Crystals of space group C2/m: minimum direct gaps

Calculated values of minimum direct gaps for 15 crystals of space group C2/m follow. Method: PBE, program: Quantum ESPRESSO 7.5. Unlike the other columns, mean atomic mass follows directly from the formula.

| crystal | minimum direct gap (eV) | mean atomic mass (u) |
|---|---|---|
| La4Y2O9 | 4.065 | 58.5 |
| Mg4ZnO5 | 3.705 | 24.3 |
| LuTiClO3 | 3.169 | 51.0 |
| AlInSi2O7 | 3.026 | 28.2 |
| Ba4NbInO8 | 2.939 | 63.2 |
| Hf3SnO8 | 2.596 | 65.2 |
| Hf3TiO8 | 2.547 | 59.3 |
| TaNbAl2O8 | 1.631 | 38.0 |
| Y2ScAl2N5 | 1.516 | 34.7 |
| Li2V4O11 | 1.490 | 23.2 |
| YGa3N4 | 1.099 | 44.3 |
| Sc4BN5 | 0.976 | 26.1 |
| Ag2IBr | 0.859 | 105.6 |
| Pb6Te5Se | 0.737 | 163.3 |
| Li2Se3C | 0.326 | 43.8 |

The minimum direct gap ranges from 0.326 eV for Li2Se3C to 4.065 eV for La4Y2O9. In this set, mean atomic mass shows no clear dependence on minimum direct gap. The 9 crystals that contain oxygen have a mean minimum direct gap of 2.796 eV, the others one of 0.919 eV.